Calculated electron affinity, ionisation energy and band gap of films that contain gallium

Below are the electron affinity, ionisation energy and band gap of 10 films that contain gallium. These were computed, not measured. We used PBEsol as run in Quantum ESPRESSO 7.5. We did not relax the structures here. That had been done earlier with PBE.

```
crystal             crystal structure                     film  electron affinity (eV)  ionisation energy (eV)  band gap (eV)
GaAlP2(11-20)                     R3m                    7.8 Å                    4.32                     5.6          1.278
GaInP2(11-20)                    P3m1                    8.1 Å                    3.84                     5.4          1.613
GaP(110)                  zinc blende                    5.8 Å                    5.00                     5.4          0.439
AlGaInP3(010)                    Imm2                    8.0 Å                    4.18                     5.4          1.202
GaInAsP(11-20)                   P3m1                    8.3 Å                    3.95                     5.3          1.336
GaInN2(010)                    Pmc2_1                   11.8 Å                    4.70                     5.2          0.485
AlGaAsN(11-20)                   P3m1                    5.4 Å                    4.71                     5.1          0.434
Al2Ga2InAs5(11-20)                R3m                    8.2 Å                    4.05                     5.1          1.079
Ga3SbP2(010)                     Imm2                   12.2 Å                    4.14                     4.6          0.448
GaSb(110)                           –  13 Å, Sb at the surface                    4.16                     4.5          0.373
```

Band gap and ionisation energy tended to rise together. A larger band gap usually came with a higher ionisation energy. Compare Al2Ga2InAs5(11-20) with GaP(110). The band gap of Al2Ga2InAs5(11-20) was 1.079 eV, that of GaP(110) was 0.439 eV. The ionisation energy came to 5.1 eV and 5.4 eV. So the ionisation energy of Al2Ga2InAs5(11-20) was lower, against the tendency. The largest band gap belonged to GaInP2(11-20). It came to 1.613 eV. The smallest belonged to GaSb(110), at 0.373 eV.